Crystals of space group P6_3mc: volume per atom and density

Calculations with SevenNet-0 in SevenNet provide the volume per atom and density of the 12 crystals of space group P6_3mc shown in the table below. The mean atomic mass given in the table is not a result of the calculations but follows directly from the formula.

<table>
<tr><th>crystal</th><th>mean atomic mass (u)</th><th>volume per atom (Å³)</th><th>density (g/cm³)</th></tr>
<tr><td>TaMnFe4</td><td>76.5</td><td>12.34</td><td>10.30</td></tr>
<tr><td>MoN</td><td>55.0</td><td>10.24</td><td>8.91</td></tr>
<tr><td>WSiC2</td><td>59.0</td><td>11.58</td><td>8.46</td></tr>
<tr><td>HfSiC2</td><td>57.6</td><td>12.81</td><td>7.47</td></tr>
<tr><td>SnC</td><td>65.4</td><td>16.43</td><td>6.61</td></tr>
<tr><td>CaIn2AsP</td><td>75.1</td><td>26.54</td><td>4.70</td></tr>
<tr><td>SiGe3</td><td>61.5</td><td>22.70</td><td>4.50</td></tr>
<tr><td>Si2GeC</td><td>35.2</td><td>14.82</td><td>3.94</td></tr>
<tr><td>CuCSN</td><td>30.4</td><td>17.49</td><td>2.89</td></tr>
<tr><td>Ca2SiO4</td><td>24.6</td><td>14.29</td><td>2.86</td></tr>
<tr><td>ZrSiO4</td><td>30.6</td><td>23.99</td><td>2.11</td></tr>
<tr><td>K2NaP</td><td>33.0</td><td>32.48</td><td>1.69</td></tr>
</table>

As a rule, though with some exceptions, the crystals with a larger volume per atom are those with a lower density. CaIn2AsP departs from this trend. Its volume per atom is larger than that of Ca2SiO4 (26.54 Å³ against 14.29 Å³), yet its density is higher (4.70 g/cm³ against 2.86 g/cm³). It may appear surprising that CaIn2AsP is denser than Ca2SiO4 while occupying more volume per atom. The explanation lies in the mean atomic mass, which is 75.1 u for CaIn2AsP and 24.6 u for Ca2SiO4. As density is mass over volume per atom, this difference fully accounts for the result. Within this set, the largest volume per atom belongs to K2NaP (32.48 Å³), while the smallest volume per atom is found for MoN (10.24 Å³).